# Results for crystals of two elements: maximum atomic spin moment and density of states near the Fermi level

Below, the maximum atomic spin moment and density of states near the Fermi level are listed for 8 crystals of two elements. These values were obtained from calculations with MS-PBEl in VASP 6.6.1. Structural relaxation had been carried out beforehand with PBEsol.

```json
[
  {"crystal": "Mn3Ga", "structure": "P6_3/mmc", "max. spin moment of an atom (μB)": 1.8, "DOS within 0.2 eV of the Fermi level (states/eV per atom)": 1.01},
  {"crystal": "Mn3Sn", "structure": "P6_3/mmc", "max. spin moment of an atom (μB)": 1.8, "DOS within 0.2 eV of the Fermi level (states/eV per atom)": 0.65},
  {"crystal": "Co4Ni", "structure": "C2/m", "max. spin moment of an atom (μB)": 1.8, "DOS within 0.2 eV of the Fermi level (states/eV per atom)": 0.88},
  {"crystal": "MnGe2", "structure": "I4/mcm", "max. spin moment of an atom (μB)": 2.0, "DOS within 0.2 eV of the Fermi level (states/eV per atom)": 0.45},
  {"crystal": "CoPt3", "structure": "Cu3Au type", "max. spin moment of an atom (μB)": 2.2, "DOS within 0.2 eV of the Fermi level (states/eV per atom)": 1.36},
  {"crystal": "GaFe3", "structure": "P6_3/mmc", "max. spin moment of an atom (μB)": 2.3, "DOS within 0.2 eV of the Fermi level (states/eV per atom)": 0.54},
  {"crystal": "Fe3Ge", "structure": "P6_3/mmc", "max. spin moment of an atom (μB)": 2.3, "DOS within 0.2 eV of the Fermi level (states/eV per atom)": 0.49},
  {"crystal": "FeGe2", "structure": "I4/mcm", "max. spin moment of an atom (μB)": 1.4, "DOS within 0.2 eV of the Fermi level (states/eV per atom)": 0.37}
]
```

When the crystals are compared by density of states near the Fermi level and by maximum atomic spin moment, no clear connection between the two is found.